Crystals that contain potassium: density of states near the Fermi level, band gap and mean nearest-neighbour distance

The 13 crystals that contain potassium in the table below are compared by their density of states near the Fermi level, band gap and mean nearest-neighbour distance, which were computed with VASP 6.6.1 at the PBE level. The column for mean atomic mass follows from the formula alone and is therefore not a calculated result.

```
crystal           structure  mean atomic mass (u)  DOS within 0.2 eV of the Fermi level (states/eV per atom)  band gap (eV)  mean nearest-neighbour distance (Å)
KLaPt2Sb2              Pmm2                135.28                                                        0.6          0.000                               2.8779
KInIr          half-Heusler                115.38                                                        0.8          0.000                               2.9496
KBa6Sc                P-6m2                113.50                                                        2.0          0.000                               4.2258
K3ErI6                Fm-3m                104.60                                                        0.9          0.000                               3.3445
KTaSe3     cubic perovskite                 91.39                                                        0.4          0.000                               2.7708
KInRh          half-Heusler                 85.61                                                        0.6          0.000                               2.9589
KAgBr3                  R3c                 77.34                                                        0.3          0.000                               2.8613
K5Ag3                  P3m1                 64.89                                                        0.5          0.000                               3.4083
K2TaNbS6               Pmm2                 54.44                                                        0.1          0.000                               2.5253
KNi2S2               I4/mmm                 44.12                                                        1.2          0.000                               2.4743
KCoS2                  C2/c                 40.54                                                        0.9          0.000                               2.4515
KLaCr2O6             P4/mmm                 37.80                                                        0.5          0.000                               2.0615
KFeF3      cubic perovskite                 30.39                                                        0.9          0.000                               2.2520
```

The mean nearest-neighbour distance and the mean atomic mass appear to be linked, since a larger mean nearest-neighbour distance generally comes with a higher mean atomic mass in this set. K5Ag3 does not follow this trend, however: its mean nearest-neighbour distance is larger than that of KLaPt2Sb2 (3.4083 Å against 2.8779 Å), yet its mean atomic mass, 64.89 u, is lower than the 135.28 u of KLaPt2Sb2.